This page collects net spin moment per atom and volume per atom for 18 crystals that contain iron. All values come from LDA calculations in SIESTA.

| crystal | net moment per atom (μB) | volume per atom (Å³) |
|---|---|---|
| Ca3FeN3 (P6_3/m) | 0.000 | 14.81 |
| Sr3FeN3 (P6_3/m) | 0.000 | 17.74 |
| FeN (I4/mmm) | 0.000 | 7.83 |
| FeCoB2 (Pmc2_1) | 0.218 | 7.47 |
| SrFeCO2 (P4/mmm) | 0.311 | 11.06 |
| InFeO3 (R-3c) | 0.414 | 9.85 |
| Hf2NbFeO8 (Cmm2) | 0.417 | 11.44 |
| FeW3 (Fm-3m) | 0.447 | 14.33 |
| FeBi2Se4 (R-3m) | 0.571 | 24.57 |
| LiFeNO4 (Pnma) | 0.571 | 8.67 |
| LiFeAsO4 (Pnma) | 0.573 | 10.53 |
| SrFePbBi (I4/mmm) | 0.593 | 25.83 |
| FeRu2Sn (Heusler) | 0.995 | 14.34 |
| Fe2Ni3Pt3 (Pmmm) | 1.146 | 12.25 |
| FeNiPd (Imm2) | 1.208 | 11.86 |
| YFe5 (P6/mmm) | 1.395 | 12.98 |
| FeCoPt (C2/m) | 1.484 | 12.12 |
| Fe7W (Im-3m) | 1.675 | 11.13 |

In this table, net spin moment per atom and volume per atom show no clear relation. FeBi2Se4 and LiFeAsO4 show that a similar net spin moment per atom (0.571 μB and 0.573 μB) can go with clearly different volumes per atom (24.57 Å³ and 10.53 Å³). LDA typically underestimates volumes slightly, so the densities it gives are slightly too high.